We calculate the band gap, ionisation energy and electron affinity of 6 films that contain potassium. We use WC and run the calculations in SIESTA. The table below shows the results.

```
crystal,crystal structure,film,band gap (eV),ionisation energy (eV),electron affinity (eV)
K4NaCl5(11-20),R-3m,4.4 Å,5.20,5.8,0.600
KAuS(100),Cmcm,12.5 Å,2.00,4.5,2.462
KNa2Cl3(010),Immm,11.8 Å,5.20,6.2,0.969
RbKS(111),–,"9 Å, K at the surface",2.18,2.9,0.717
K2HBrO(100),P2_1/m,12.6 Å,3.72,4.3,0.558
K2IBr(110),P4/mmm,5.9 Å,3.86,5.1,1.221
```

As a rule, a higher ionisation energy comes with a larger band gap. The rule is a tendency, not a law. An exception is KAuS(100) against RbKS(111): KAuS(100) has the higher ionisation energy of the two (4.5 eV against 2.9 eV), yet its band gap of 2.00 eV is smaller than that of RbKS(111) (2.18 eV).